# Point defects in crystals that contain silicon and their computed change in volume per atom, substitution energy and distance to the site's neighbours

The table below lists change in volume per atom, substitution energy and distance to the site's neighbours for 12 point defects in crystals that contain silicon, all calculated with SevenNet-l3i5 in SevenNet.

| crystal | crystal structure | defect | change in volume (%) | substitution energy (eV) | mean distance to neighbours (Å) |
|---|---|---|---|---|---|
| Si4SnC5 | P3m1 | Ge-doped, cell of 40 atoms | −1.74 | −1.700 | 1.9586 |
| Si7C | R3 | P-doped, cell of 32 atoms | −0.42 | −0.239 | 1.8299 |
| Li2Si | R-3m | Ge-doped, cell of 24 atoms | 0.67 | −0.218 | 2.3660 |
| Si6GeC | P3m1 | As-doped, cell of 32 atoms | −0.15 | 0.058 | 2.4214 |
| SiGeSn2 | P3m1 | Sb-doped, cell of 32 atoms | 1.87 | 0.069 | 2.8581 |
| ZrHfSi2 | Amm2 | Ga-doped, cell of 24 atoms | 0.81 | 0.376 | 2.7486 |
| SiGe | P-6m2 | Sb-doped, +0.8% biaxial strain in the (0001) plane, cell of 36 atoms | 0.66 | 0.552 | 2.6029 |
| Li4SiO4 | P-1 | F-doped, cell of 36 atoms | 1.97 | 1.039 | 1.8313 |
| W2MoSi6 | C2/m | As-doped, cell of 45 atoms | 0.53 | 1.259 | 2.6484 |
| HfSiC2 | P3m1 | La-doped, cell of 48 atoms | 1.83 | 2.215 | 2.3918 |
| SiSn3O8 | Cmmm | N-doped, cell of 24 atoms | 0.99 | 4.622 | 2.0050 |
| SiO2 | C2/c | Ga-doped, cell of 24 atoms | 4.96 | 5.257 | 1.8292 |

For these crystals, the distance to the site's neighbours does not follow the substitution energy in any consistent way. A mean distance to the site's neighbours of 1.8885 Å holds for the 3 crystals that contain oxygen, while the rest average 2.4251 Å. For the distance to the site's neighbours, the extremes are Sb-doped SiGeSn2 (2.8581 Å) and Ga-doped SiO2 (1.8292 Å).

The defect energies assume atoms are exchanged with the pure elements, and the defects carry no charge.